Calculated electron affinity, band gap and ionisation energy for films with (110) faces that contain sulfur

Below are 11 films with (110) faces that contain sulfur. For each, the table gives electron affinity, band gap and ionisation energy as calculated with r2SCAN in the unnamed code.

```
crystal          crystal structure                    film  electron affinity (eV)  band gap (eV)  ionisation energy (eV)
SiS2(110)                    I-42d                   7.8 Å                     4.3            2.7                    7.01
InAgS2(110)                 Pna2_1                  10.6 Å                     4.9            1.1                    6.03
Pb7Se2S5(110)                 C2/m                   8.2 Å                     3.5            1.4                    4.90
Ga2Ag2TeS3(110)                  –  8 Å, Te at the surface                     3.7            2.1                    5.80
TaAgS3(110)                   Cmcm                  13.0 Å                     5.3            0.3                    5.53
Cu2SiS3(110)                Cmc2_1                  16.3 Å                     4.1            1.4                    5.44
ZnS(110)               zinc blende                  11.6 Å                     3.4            2.9                    6.32
SnSeS(110)                    Imma                   8.1 Å                     5.1            1.0                    6.05
TiS2(110)                   Pca2_1                  12.7 Å                     4.9            0.8                    5.70
Li2S(110)             antifluorite                  10.1 Å                     1.7            4.0                    5.65
AgGaS2(110)                  I-42d                  18.0 Å                     4.3            1.9                    6.17
```

The electron affinity of TaAgS3(110) is 5.3 eV, the largest here. The electron affinity of Li2S(110) is 1.7 eV, the smallest here. Band gap and electron affinity tend to move in opposite directions. Where the band gap is larger, the electron affinity is mostly smaller. An example that breaks the trend is SiS2(110), whose band gap of 2.7 eV is larger than the 1.4 eV of Pb7Se2S5(110), but whose electron affinity of 4.3 eV is larger than the 3.5 eV of Pb7Se2S5(110).